### Table of Debye temperature and elastic constant C13 for crystals of two elements

In this experiment 13 crystals of two elements were calculated with EAM in LAMMPS, and their Debye temperature and elastic constant C13 are set out below.

<table>
<tr><th>crystal</th><th>elastic Debye temperature (K)</th><th>C13 (GPa)</th></tr>
<tr><td>WMo6 (R-3)</td><td>445.89</td><td>196.8</td></tr>
<tr><td>W3Mo (P4/mmm)</td><td>391.33</td><td>192.7</td></tr>
<tr><td>CoMo2 (I4/mcm)</td><td>494.54</td><td>169.6</td></tr>
<tr><td>FePd3 (P4/mmm)</td><td>306.97</td><td>166.3</td></tr>
<tr><td>Co3Pt2 (P-3m1)</td><td>296.31</td><td>164.0</td></tr>
<tr><td>CoNi8 (I4/mmm)</td><td>457.67</td><td>148.5</td></tr>
<tr><td>AuPt (WC type)</td><td>180.36</td><td>127.2</td></tr>
<tr><td>Ni4Pt (R-3m)</td><td>345.02</td><td>115.2</td></tr>
<tr><td>ZrAg5 (P4/mmm)</td><td>209.07</td><td>96.7</td></tr>
<tr><td>FePd (P-3m1)</td><td>305.29</td><td>90.8</td></tr>
<tr><td>Co2Cu (CdI2 type)</td><td>389.14</td><td>84.0</td></tr>
<tr><td>Al5Ni2 (R-3m)</td><td>469.02</td><td>76.7</td></tr>
<tr><td>CoCu (WC type)</td><td>387.34</td><td>71.9</td></tr>
</table>

The highest Debye temperature belongs to CoMo2 (494.54 K) and the lowest to AuPt (180.36 K). Ordering the crystals by Debye temperature does not bring the elastic constant C13 into any recognisable order.